### Crystals that contain fluorine and their formation energy, band gap and mean nearest-neighbour distance

For 8 crystals that contain fluorine we compute the formation energy, band gap and mean nearest-neighbour distance with PBE, using VASP 6.6.1, and collect the results in the table below. The formula of each crystal fixes its mean atomic mass, so this column is not a computed result.

| crystal | mean atomic mass (u) | formation energy (eV/atom) | band gap (eV) | mean nearest-neighbour distance (Å) |
|---|---|---|---|---|
| Al2InF9 (P4/mmm) | 28.3 | -3.0748 | 4.08 | 1.8791 |
| Ni3O2F4 (Pmn2_1) | 31.6 | -1.2957 | 0.00 | 1.9266 |
| LiAgF3 (R3c) | 34.4 | -1.8269 | 0.00 | 1.9541 |
| Ca2MgF6 (P-3m1) | 24.3 | -3.7244 | 6.39 | 2.2313 |
| Cs3AlF6 (Fm-3m) | 54.0 | -3.1360 | 6.26 | 2.2529 |
| K2WCl2F4 (P4/mmm) | 45.4 | -1.7573 | 0.00 | 2.4547 |
| BaAgF3 (cubic perovskite) | 60.4 | -2.3753 | 0.26 | 2.4754 |
| CsPbF3 (Amm2) | 79.4 | -2.5340 | 3.11 | 2.6039 |

Crystals with a higher formation energy mostly have a smaller band gap.

Band gaps calculated with PBE are usually smaller than measured ones.